# Mean nearest-neighbour distance and density across crystals of three elements

We calculated the mean nearest-neighbour distance and density for 20 crystals of three elements, using MACE-MPA-0 in MACE 0.3.16, and collected the results in the table that follows. The mean atomic mass is just the formula worked out, not something the calculations produce.

```
crystal,structure,mean atomic mass (u),mean nearest-neighbour distance (Å),density (g/cm³)
CoNi2Pt3,P4/mmm,126.9,2.6433,15.67
SnPbSe2,R-3m,121.0,3.0553,6.94
TaNbRu2,Pmmm,119.0,2.7589,12.33
FeCo2Te4,C2/m,97.7,2.5845,8.05
In4Ni7Au,P-6m2,88.9,2.5647,9.87
ZrW4C5,P-6m2,88.7,2.1997,13.67
Si3GeSn2,Imm2,65.7,2.5098,4.30
MgCo6Ge6,P6/mmm,62.6,2.4377,7.88
K2GeAs2,Ibam,60.1,2.8376,3.18
La2NiO4,I4/mmm,57.2,2.1335,7.00
Hf2Al3C4,P6_3/mmc,54.0,2.1034,7.54
Zr2NbN3,Immm,52.9,2.2661,7.43
Cd2GeO4,I-42d,51.6,1.9137,5.69
TiTaO4,R-3m,48.8,2.1043,8.01
Mn5CdS6,C2/m,48.3,2.5725,4.42
ZrSn3O8,Immm,47.9,2.0969,6.21
GaInO3,P6_3/mmc,46.5,2.0163,6.43
Al4CuRu,P4/mmm,45.4,2.5254,4.54
Mn4ZnO8,C2/m,31.8,1.9852,4.44
TiGeO4,P-3m1,30.7,1.7650,2.21
```

Looking across the table, a higher density tends to come with a higher mean atomic mass. The tendency does not hold for every pair. TiTaO4 has the higher density (8.01 g/cm³ against 4.30 g/cm³ for Si3GeSn2), yet its mean atomic mass of 48.8 u is lower than that of Si3GeSn2, at 65.7 u. Si3GeSn2 is less dense than TiTaO4 even though its atoms are heavier, and the reason is that they take up more room, with a volume per atom of 25.4 Å³ against 10.1 Å³. FeCo2Te4 and TiTaO4 have nearly the same density, 8.05 g/cm³ and 8.01 g/cm³, yet their mean atomic masses are clearly apart, at 97.7 u and 48.8 u. If you split the table, the 3 crystals that contain nickel come to a mean density of 10.85 g/cm³, and the rest to 6.66 g/cm³. If you run down the column, CoNi2Pt3 has the highest density at 15.67 g/cm³, and TiGeO4 has the lowest at 2.21 g/cm³.